## Point defects in crystals that contain cadmium: defect formation energy and outward shift of the neighbours

Below are 7 point defects in crystals that contain cadmium. Their defect formation energy and outward shift of the neighbours were calculated with PET-OMAD-S. The program was UPET 0.3.1.

```json
[
  {"crystal": "Cd8Te3Se5", "crystal structure": "Cm", "defect": "Se vacancy (site 3 of 5), cell of 31 atoms", "defect formation energy (eV)": 2.5, "mean outward shift of neighbours (Å)": -0.270},
  {"crystal": "CdAg3", "crystal structure": "P6_3/mmc", "defect": "Ag-on-Cd antisite, cell of 24 atoms", "defect formation energy (eV)": 0.0, "mean outward shift of neighbours (Å)": -0.014},
  {"crystal": "Zn5Cd5Te8S2", "crystal structure": "Cm", "defect": "Zn vacancy (site 5 of 5), cell of 39 atoms", "defect formation energy (eV)": 1.9, "mean outward shift of neighbours (Å)": -0.200},
  {"crystal": "Cd4SeS3", "crystal structure": "P3m1", "defect": "S vacancy (site 3 of 3), cell of 31 atoms", "defect formation energy (eV)": 2.7, "mean outward shift of neighbours (Å)": -0.237},
  {"crystal": "ZnCdHgTe3", "crystal structure": "Imm2", "defect": "Zn-on-Cd antisite, cell of 30 atoms", "defect formation energy (eV)": 0.0, "mean outward shift of neighbours (Å)": -0.143},
  {"crystal": "MgZnCdTe3", "crystal structure": "P3m1", "defect": "Cd-on-Te antisite (next to 3 Mg and 1 Zn), cell of 24 atoms", "defect formation energy (eV)": 3.5, "mean outward shift of neighbours (Å)": 0.128},
  {"crystal": "ZnCd3SeS3", "crystal structure": "P3m1", "defect": "Se-on-S antisite (site 2 of 3), cell of 32 atoms", "defect formation energy (eV)": 0.2, "mean outward shift of neighbours (Å)": 0.080}
]
```

The defect formation energy does not tell us much about the outward shift of the neighbours here.

The defects are neutral. Their energies are for atoms exchanged with the pure elements.